**Single layers and their electron affinity, ionisation energy and band gap**

For 7 single layers, we compute the electron affinity, ionisation energy and band gap with LDA, using PySCF, and collect the results in the table below.

```
crystal,electron affinity (eV),ionisation energy (eV),band gap (eV)
Sn2TeSe,3.82,4.18,0.36
Sn4TeSe2S,3.82,4.22,0.39
Sn8TeSe4S3,3.74,4.39,0.65
WMoSe4,3.67,5.25,1.58
WMoS4,3.96,5.87,1.90
WMoSe3S,3.66,5.37,1.71
Sn8Te3Se4S,3.77,4.24,0.48
```

WMoS4 has the largest band gap in the table (1.90 eV), and Sn2TeSe has the smallest band gap (0.36 eV). When we rank the crystals by band gap and by ionisation energy, the two rankings are identical. Averaged over the 4 crystals that contain tellurium, the band gap is 0.47 eV. For the remaining crystals, the mean is 1.73 eV.